# Calculated maximum gap near the Fermi level and defect formation energy for point defects in crystals that contain selenium

GPAW calculations at the PBE level gave the maximum gap near the Fermi level and defect formation energy of the 9 point defects in crystals that contain selenium listed here.

```
crystal      crystal structure                                                       defect  max. gap near the Fermi level (eV)  defect formation energy (eV)
SnSe2                        –                   Sn-on-Se antisite, sheet, cell of 36 atoms                                0.29                         1.790
Zn4TeSe3                 P-43m                          Te-on-Se antisite, cell of 32 atoms                                0.97                         0.530
GaSe                         –                          Se vacancy, sheet, cell of 63 atoms                                1.07                         1.467
GaInSe2                      –                   In-on-Ga antisite, sheet, cell of 32 atoms                                1.59                         0.133
GaAuGeSe4                  I-4                                 Se vacancy, cell of 34 atoms                                0.60                         1.284
ScSb3Te4Se2                  –     Te-on-Se antisite (3-fold site), sheet, cell of 20 atoms                                0.82                         0.531
Pb2TeSe                   R-3m                          Te-on-Se antisite, cell of 32 atoms                                0.54                         0.364
WSeS                         –                    S-on-Se antisite, sheet, cell of 36 atoms                                1.68                        -0.474
Cd2TeSe                   P3m1  Se-on-Cd antisite (next to 1 Se and 3 Te), cell of 36 atoms                                0.26                         2.064
```

The maximum gap near the Fermi level ranges from 0.26 eV for the Se-on-Cd antisite in Cd2TeSe to 1.68 eV for the S-on-Se antisite in WSeS. Where the maximum gap near the Fermi level is larger, the defect formation energy is mostly lower. One exception: the Se vacancy in GaSe has a larger maximum gap near the Fermi level than the Te-on-Se antisite in Pb2TeSe (1.07 eV against 0.54 eV), while its defect formation energy is higher (1.467 eV against 0.364 eV). The defects are neutral, and their energies are for atoms exchanged with the pure elements.